## Mean nearest-neighbour distance and formation energy of crystals that contain mercury

This table brings together 15 crystals that contain mercury and their mean nearest-neighbour distance and formation energy. The numbers come from r2SCAN calculations run in VASP. Keep in mind that the mean atomic mass column is taken from the formula, not from the calculations.

```
crystal         structure  mean nearest-neighbour distance (Å)  formation energy (eV/atom)  mean atomic mass (u)
MgCdHgO3               Cm                                 2.06                     −1.4237                 64.22
Cd4HgO5              I4/m                                 2.34                     −1.0559                 73.02
MgHgSe2              P3m1                                 2.61                     −0.8440                 95.71
ZnCd2HgS4            P3m1                                 2.47                     −0.6634                 77.38
Mg2Zn3Cd2HgTe8         Cm                                 2.71                     −0.6268                105.69
Cd5Hg3SeS7           P3m1                                 2.56                     −0.5634                 91.70
Zn3Hg2TeS4            R3m                                 2.42                     −0.5592                 85.32
MgHg3Se4               Pm                                 2.63                     −0.5338                117.74
AlAuHg2S4           I-42m                                 2.37                     −0.4567                 94.17
ZnHg3Se4               Cm                                 2.57                     −0.3691                122.88
Zn3Hg3Te5Se          P3m1                                 2.68                     −0.3574                126.24
Na4Li8Hg3Pb         Pm-3m                                 2.98                     −0.2376                 59.78
Hg4PbSe2S3           I4mm                                 2.68                     −0.1565                126.37
CuAgHgGeTe4          Ama2                                 2.62                     −0.0841                119.38
Hg2SeS             P4/mmm                                 2.81                     −0.0617                128.05
```

On the whole, crystals with a larger mean nearest-neighbour distance also have a higher formation energy, though not every pair follows this. Not all crystals follow this pattern. The mean nearest-neighbour distance is larger for MgHgSe2 (2.61 Å) than for AlAuHg2S4 (2.37 Å), whereas the formation energy of MgHgSe2 (−0.8440 eV/atom) is lower than that of AlAuHg2S4 (−0.4567 eV/atom). No crystal here goes above the mean nearest-neighbour distance of Na4Li8Hg3Pb, which is 2.98 Å, or below that of MgCdHgO3, which is 2.06 Å. Not all of these crystals are known to be makeable. Calculations like these cannot show that, and some of the crystals exist only on paper.